Calculation setup: HSE06, code VASP 6.6.1. The table gives electron affinity and minimum direct gap for 16 films with (11-20) faces. The structures had been relaxed with PBEsol beforehand.

```
crystal          crystal structure             film  electron affinity (eV)  minimum direct gap (eV)
InN(11-20)                wurtzite            7.1 Å                     4.6                      1.4
Sn2TeSe(11-20)                R-3m            8.6 Å                     3.8                      1.0
In3SbAsP(11-20)               P3m1            8.7 Å                     3.7                      1.5
VGaC2(11-20)                P6_3mc            6.6 Å                     3.7                      1.4
GaTlAsP(11-20)                 R3m            4.1 Å                     3.7                      2.1
GaSb(11-20)               wurtzite            8.6 Å                     3.6                      1.9
TiSiC2(11-20)                 P3m1            4.9 Å                     3.4                      1.3
ZnCd2Te3(11-20)               P3m1            9.0 Å                     3.4                      2.4
ZnCdTe2(11-20)                P3m1            8.8 Å                     3.2                      2.7
HgZnTe2(11-20)                 R3m            4.4 Å                     3.2                      2.5
Zn2TeSe(11-20)                P3m1            6.2 Å                     3.1                      3.1
Si(11-20)                 P6_3/mmc  5.7 Å, H-capped                     2.7                      3.1
ZnS(11-20)                wurtzite            3.8 Å                     2.7                      4.3
NaS(11-20)                P6_3/mmc           11.1 Å                     2.4                      2.4
NaLi5P2(11-20)                P3m1            8.6 Å                     2.2                      1.7
Na3I2Br(11-20)               P-6m2            6.5 Å                     2.1                      4.5
```

Of all entries, InN(11-20) has the largest electron affinity, at 4.6 eV. Na3I2Br(11-20) has the smallest, at 2.1 eV. In most cases, the crystal with the larger minimum direct gap has the smaller electron affinity. The tendency breaks for ZnCdTe2(11-20) and NaLi5P2(11-20). Although the minimum direct gap of ZnCdTe2(11-20) (2.7 eV) is larger than that of NaLi5P2(11-20) (1.7 eV), the electron affinity of ZnCdTe2(11-20) (3.2 eV) is larger than that of NaLi5P2(11-20) (2.2 eV). Splitting the table, the 3 crystals that contain sodium average 2.2 eV in electron affinity, against 3.4 eV for all others.